Table of onset of strong absorption and reflectance at 589 nm for crystals that contain selenium

Below are onset of strong absorption and reflectance at 589 nm of 6 crystals that contain selenium. We calculated them with VASP at the PBEsol (shifted to the HSE06 gap) level.

```
crystal              onset of absorption above 10 per μm (eV)  reflectance at 589 nm (%)
Zr2Zn2CuAg3Se8 (C2)                                       2.7                       28.5
ZrZnCu2Se4 (I-42m)                                        2.6                       30.3
ZrZnCuAgSe4 (I-4)                                         2.7                       28.8
ZrZnAg2Se4 (I-42m)                                        2.9                       26.3
Y2Se3 (P-3m1)                                             2.8                       28.0
Zr2Zn2Cu3AgSe8 (C2)                                       2.6                       30.2
```

The onset of strong absorption and the reflectance at 589 nm tend to move in opposite directions.

Some of these crystals exist only on paper. Calculations of this kind do not tell us which ones can be made.